## Calculated values of surface energy, density of states near the Fermi level and work function for films with (100) faces

The table below lists the surface energy, density of states near the Fermi level and work function of 10 films with (100) faces, which I calculated with PBE in GPAW.

```
crystal,crystal structure,film,surface energy (J/m²),DOS within 0.2 eV of the Fermi level (states/eV per atom),work function (eV)
Al5Ni(100),C2/m,20.0 Å,0.76,0.40,4.09
TaNbP2(100),Imm2,6.6 Å,2.40,0.64,4.14
TaWN2(100),Imm2,7.3 Å,2.29,0.49,4.52
Nb2GeSe(100),Imm2,5.2 Å,1.87,1.12,4.23
TaAl3(100),I4/mmm,9.7 Å,1.96,0.45,4.37
VO2(100),P4_2/mnm,4.6 Å,0.60,0.41,5.52
TiSi2(100),Cmcm,3.5 Å,2.05,1.16,4.40
TiVGe2(100),Immm,7.1 Å,1.70,1.07,4.06
TiNbO4(100),I-4m2,5.9 Å,0.65,0.32,3.70
PtGe2(100),Pnnm,11.7 Å,1.40,0.50,4.72
```

I obtain the largest work function for VO2(100), with 5.52 eV, and the smallest for TiNbO4(100), with 3.70 eV. The work functions show no clear dependence on the densities of states near the Fermi level in this table. The 3 crystals that contain niobium have a mean work function of 4.02 eV, compared with 4.53 eV for the others.